# Crystals that contain gallium: band gaps

The following table gathers 10 crystals that contain gallium, together with their band gaps as calculated at the r2SCAN+rVV10 level in VASP. All calculations start from structures that were relaxed with PBEsol in a previous step. Unlike the other columns, the mean atomic mass was not calculated but simply follows from the formula of each crystal.

```
crystal	mean atomic mass (u)	band gap (eV)
AlGaCu2S4 (I-4)	44.00	1.61
Al3Ga4BAs4N4 (P3m1)	45.40	0.00
AlGaInN3 (Cm)	42.26	1.73
GaInCu2S4 (I-4)	54.98	0.76
Ga4SiPb (R3m)	85.70	0.00
MgGaInO4 (R3m)	38.98	2.67
AlGaInN3 (Cmc2_1)	42.26	1.81
GaIn5Sb3As2P (Pm)	99.16	0.00
AlGaIn8As10 (Pm)	88.22	0.20
YSc2GaN4 (I4/mmm)	38.07	0.88
```

Grouping the crystals gives the following means for the band gap: 0.07 eV for the 3 that contain arsenic, and 1.35 eV for the remainder. As a rule, though not without exceptions, the crystals whose mean atomic mass is higher are those whose band gap is smaller. You can see an exception in AlGaInN3 (Cmc2_1) and YSc2GaN4: AlGaInN3 (Cmc2_1) has the higher mean atomic mass of the two, 42.26 u compared with 38.07 u, and still its band gap (1.81 eV) is larger than that of YSc2GaN4 (0.88 eV).